Crystals of space group P4/mmm and their calculated volume per atom and minimum optical phonon frequency

The following table summarises the volume per atom and minimum optical phonon frequency of 8 crystals of space group P4/mmm, each calculated with MACE-MPA-0 as implemented in MACE.

```json
[
  {"crystal": "CsSnI2Br", "volume per atom (Å³)": 46.68, "min. optical phonon at Γ (cm⁻¹)": -57},
  {"crystal": "InBi2BrO4", "volume per atom (Å³)": 17.42, "min. optical phonon at Γ (cm⁻¹)": 29},
  {"crystal": "Ga2Fe", "volume per atom (Å³)": 14.78, "min. optical phonon at Γ (cm⁻¹)": 96},
  {"crystal": "TiRu2W", "volume per atom (Å³)": 14.52, "min. optical phonon at Γ (cm⁻¹)": 99},
  {"crystal": "KYHf2O6", "volume per atom (Å³)": 13.71, "min. optical phonon at Γ (cm⁻¹)": -154},
  {"crystal": "Sr2HfTiO6", "volume per atom (Å³)": 13.28, "min. optical phonon at Γ (cm⁻¹)": -209},
  {"crystal": "Sr2MnCoO5", "volume per atom (Å³)": 13.10, "min. optical phonon at Γ (cm⁻¹)": -92},
  {"crystal": "In2CdSiO6", "volume per atom (Å³)": 12.26, "min. optical phonon at Γ (cm⁻¹)": -369}
]
```

Of all entries, CsSnI2Br shows the largest volume per atom, at 46.68 Å³, while In2CdSiO6 shows the smallest volume per atom, at 12.26 Å³. Looking down the table, one sees that the minimum optical phonon frequency mostly follows the volume per atom: crystals with a larger volume per atom usually have a higher minimum optical phonon frequency. CsSnI2Br is an exception to this trend: its volume per atom is larger than that of TiRu2W (46.68 Å³ against 14.52 Å³), yet its minimum optical phonon frequency is lower (−57 cm⁻¹ against 99 cm⁻¹). The mean volume per atom is 13.95 Å³ for the 5 crystals that contain oxygen and 25.33 Å³ for all other entries. In the table above, negative phonon frequencies are used to denote imaginary frequencies. An imaginary frequency means that the structure is not stable in this form. It should be kept in mind that such calculations cannot tell whether every one of these crystals can actually be made. Some are known only on paper.